**Shear modulus and maximum zone-centre phonon frequency without LO shift of selected crystals that contain germanium**

Calculation setup: PBE+D3(BJ), code CP2K. The table gives shear modulus and maximum zone-centre phonon frequency without LO shift for 14 crystals that contain germanium.

```
crystal	structure	shear modulus (GPa)	max. phonon at Γ, no LO shift (cm⁻¹)
ZnGeN2	R3m	76	739
GeSn2Se6	C2/m	18	251
GeSeS	P3m1	24	351
Ge3C	P3m1	55	637
SrCaGe2O6	P4/mmm	119	732
GeSn2C	P-4m2	40	459
RbGeIBr2	P4/mmm	13	77
Ba3Ge2	P4_32_12	16	178
SiGe9	I-4m2	50	386
GePb4C3	P-43m	35	446
Ge3Pb	P3m1	26	240
SrGe2PbO6	P4/mmm	113	634
GeSn4C3	P-43m	59	505
CdGeCl6	R3	8	294
```

Sorting by maximum zone-centre phonon frequency without LO shift roughly sorts by shear modulus as well, with a higher maximum zone-centre phonon frequency without LO shift usually meaning a higher shear modulus. Compare CdGeCl6 with Ba3Ge2: maximum zone-centre phonon frequency without LO shift 294 cm⁻¹ against 178 cm⁻¹, so CdGeCl6 has the higher maximum zone-centre phonon frequency without LO shift. Its shear modulus, 8 GPa, is still lower than the 16 GPa of Ba3Ge2. With maximum zone-centre phonon frequency without LO shift at 637 cm⁻¹ and 634 cm⁻¹, Ge3C and SrGe2PbO6 are almost equal there, yet their shear modulus differs: 55 GPa against 113 GPa.